**Computed substitution energy and change in volume per atom for a set of arsenic-doped crystals that contain silicon**

The substitution energy and change in volume per atom given here for 12 arsenic-doped crystals that contain silicon were obtained by calculation, with PBEsol as the method and VASP 6.6.1 as the code.

```
crystal  crystal structure                                                                defect  substitution energy (eV)  change in volume (%)
Si5C                  P2/m                                            As-doped, cell of 24 atoms                    -1.158                   6.0
Be4NiSi              F-43m                                            As-doped, cell of 48 atoms                     1.159                   1.3
NiPtSi               P-62m                                            As-doped, cell of 27 atoms                     1.192                   0.8
Li2MgSi              P-43m                                            As-doped, cell of 32 atoms                    -0.795                   0.6
SrSi2            CdI2 type                                            As-doped, cell of 27 atoms                     0.013                   0.5
TiTaSi4               F222                                            As-doped, cell of 36 atoms                     0.488                   0.5
CoCuSi4               R-3m  As-doped, +4.5% biaxial strain in the (0001) plane, cell of 24 atoms                     0.464                   0.5
NiSi3P4               Fmm2  As-doped, +0.75% biaxial strain in the (110) plane, cell of 32 atoms                     1.504                   0.4
Si5Ge                 C2/m                                            As-doped, cell of 36 atoms                     0.344                  -0.1
CaSi2                 R-3m                                            As-doped, cell of 48 atoms                    -0.244                  -0.1
La3Si2              P4/mbm                                            As-doped, cell of 30 atoms                    -1.302                  -0.1
Si7Sn                I-42m                                            As-doped, cell of 32 atoms                     0.041                  -1.6
```

No clear connection between the change in volume per atom and the substitution energy can be seen in these results. Of the crystals in the table, As-doped Si5C has the largest change in volume per atom, at 6.0 %, and As-doped Si7Sn the smallest change in volume per atom, at -1.6 %.

The defect energies are for neutral defects, where atoms are exchanged with the pure elements.